### Exercise: comparing band gap, electron affinity and ionisation energy across films with (001) faces

For this exercise, 13 films with (001) faces were calculated with PBE in GPAW with local orbitals, and the table gives their band gap, electron affinity and ionisation energy. The crystal structures used here had been relaxed beforehand with PBEsol.

| crystal | crystal structure | film | band gap (eV) | electron affinity (eV) | ionisation energy (eV) |
|---|---|---|---|---|---|
| TeO2(001) | P4_32_12 | 11.2 Å | 3.03 | 2.6 | 5.6 |
| Ge(001) | diamond | 4.3 Å, H-capped | 2.34 | 3.0 | 5.3 |
| PbSe(001) | rock salt | 12.2 Å | 0.95 | 3.3 | 4.3 |
| CaTiO3(001) | Pnma | 10.7 Å | 2.70 | 3.5 | 6.2 |
| Si5Se2O8(001) | – | 9 Å, Se at the surface | 2.60 | 3.5 | 6.1 |
| Ta2NbN5(001) | – | 10 Å, Nb at the surface | 1.10 | 3.6 | 4.7 |
| Si5S2O8(001) | – | 9 Å, S at the surface | 3.17 | 3.6 | 6.7 |
| Ta3N5(001) | – | 10 Å, Ta at the surface | 1.08 | 3.7 | 4.7 |
| SiO2(001) | – | 9 Å, O at the surface | 4.01 | 3.8 | 7.8 |
| ZnO(001) | rock salt | 10.7 Å | 0.80 | 4.3 | 5.1 |
| Ta2SbN5(001) | – | 10 Å, Sb at the surface | 0.56 | 4.4 | 4.9 |
| Ta2VN5(001) | – | 10 Å, V at the surface | 0.90 | 4.6 | 5.5 |
| TiO2(001) | I4_1/amd | 11.9 Å | 1.30 | 4.9 | 6.2 |

Looking down the band gap column, the largest value belongs to SiO2(001) (4.01 eV) and the smallest to Ta2SbN5(001) (0.56 eV). As a rule, the ionisation energy and the band gap rise together here, although the rule need not hold for every pair.

Not every pair follows this. Although Ta2SbN5(001) has a higher ionisation energy than PbSe(001) (4.9 eV against 4.3 eV), its band gap is smaller (0.56 eV against 0.95 eV). A mean band gap of 3.26 eV is found for the 3 crystals that contain silicon, and one of 1.48 eV for the rest.